Here you will find 9 lithium interstitials in crystals that contain sulfur, each with its defect formation energy and maximum shift of a host atom. None of these values are measured. They come from PET-OMat-S calculations run in UPET 0.3.1.

| crystal | crystal structure | defect | defect formation energy (eV) | max. shift of a host atom (Å) |
|---|---|---|---|---|
| ZnS | wurtzite | Li interstitial, cell of 37 atoms | -0.133 | 0.116 |
| CdS | wurtzite | Li interstitial, cell of 37 atoms | -0.618 | 0.138 |
| Mg4CdS5 | R3m | Li interstitial, cell of 31 atoms | -0.160 | 0.142 |
| Ga2S3 | Cc | Li interstitial, cell of 31 atoms | -1.806 | 0.199 |
| SrS | rock salt | Li interstitial, cell of 33 atoms | 0.654 | 0.251 |
| BaS | rock salt | Li interstitial, cell of 33 atoms | 0.266 | 0.259 |
| Pb2SeS | R-3m | Li interstitial, cell of 29 atoms | -0.607 | 0.308 |
| AlGaIn2S6 | R3 | Li interstitial, cell of 31 atoms | -1.423 | 0.371 |
| Na3AuS2 | R-3c | Li interstitial, cell of 25 atoms | -0.041 | 0.386 |

We see no clear connection between the maximum shift of a host atom and the defect formation energy of these crystals. Of the crystals listed, the Li interstitial in SrS has the highest defect formation energy (0.654 eV) and the Li interstitial in Ga2S3 the lowest (-1.806 eV).